For 9 crystals of four elements, we calculated the density, effective hole mass, minimum direct gap and volume per atom with vdW-DF-C09, using SIESTA. The results are given below.

| crystal | structure | density (g/cm³) | hole mass (mₑ) | minimum direct gap (eV) | volume per atom (Å³) |
|---|---|---|---|---|---|
| MgSc2SiO6 | P-6m2 | 3.68 | 1.6 | 1.946 | 10.8 |
| HfCdMoO6 | P312 | 7.09 | 1.1 | 2.255 | 12.6 |
| ScGe2SbSe5 | P3m1 | 5.42 | 0.4 | 0.705 | 24.1 |
| ZrHf2Se3S3 | Cm | 6.25 | 0.3 | 0.642 | 23.0 |
| CaZn2CdO4 | Amm2 | 4.94 | 0.6 | 0.860 | 14.6 |
| Ge2As2Te4S | R3m | 5.76 | 0.2 | 0.521 | 26.8 |
| Ge2Sb2Te4S | R3m | 5.92 | 0.6 | 0.524 | 29.0 |
| AlGaIn2O6 | P-6m2 | 6.09 | 1.7 | 1.892 | 11.5 |
| RbAlPBr | Cc | 3.11 | 1.7 | 2.059 | 29.8 |

The largest minimum direct gap in the set belongs to HfCdMoO6, at 2.255 eV, while Ge2As2Te4S has the smallest minimum direct gap, at 0.521 eV. The effective hole mass mostly increases together with the minimum direct gap. The trend does not hold for HfCdMoO6 and AlGaIn2O6. Although the minimum direct gap of HfCdMoO6 is larger (2.255 eV compared with 1.892 eV), its effective hole mass is smaller, at 1.1 mₑ against 1.7 mₑ.